Computed elastic constant C12, Poisson's ratio and lattice parameter a for crystals with the antifluorite structure

Below are 11 crystals with the antifluorite structure with their elastic constant C12, Poisson's ratio and lattice parameter a. We computed them with PBEsol, using GPAW.

| crystal | C12 (GPa) | Poisson's ratio | a (Å) |
|---|---|---|---|
| Co2P | 141 | 0.2969 | 5.114 |
| Ru2P | 175 | 0.3943 | 5.495 |
| Al2Cu | 70 | 0.2614 | 5.738 |
| Al2Pt | 115 | 0.3648 | 5.905 |
| Li2Se | 19 | 0.2020 | 5.978 |
| K2O | 13 | 0.3011 | 6.333 |
| Mg2Ge | 24 | 0.1776 | 6.368 |
| In2Au | 61 | 0.3612 | 6.530 |
| Rb2O | 9 | 0.3368 | 6.699 |
| Na2Se | 15 | 0.2496 | 6.773 |
| K2Se | 11 | 0.2887 | 7.590 |

Across the table, the elastic constant C12 ranges from 9 GPa for Rb2O to 175 GPa for Ru2P. A larger lattice parameter a tends to go with a lower elastic constant C12. Compare In2Au and Li2Se. In2Au has a larger lattice parameter a (6.530 Å, against 5.978 Å for Li2Se), but a higher elastic constant C12 (61 GPa, against 19 GPa). For the 3 crystals that contain selenium, the elastic constant C12 averages 15 GPa. The remaining crystals average 76 GPa. With 5.905 Å and 5.978 Å, Al2Pt and Li2Se are nearly equal in lattice parameter a. Their elastic constant C12 is not: 115 GPa versus 19 GPa. Going down the group gives a steady fall in elastic constant C12: Li2Se 19 GPa, Na2Se 15 GPa, K2Se 11 GPa.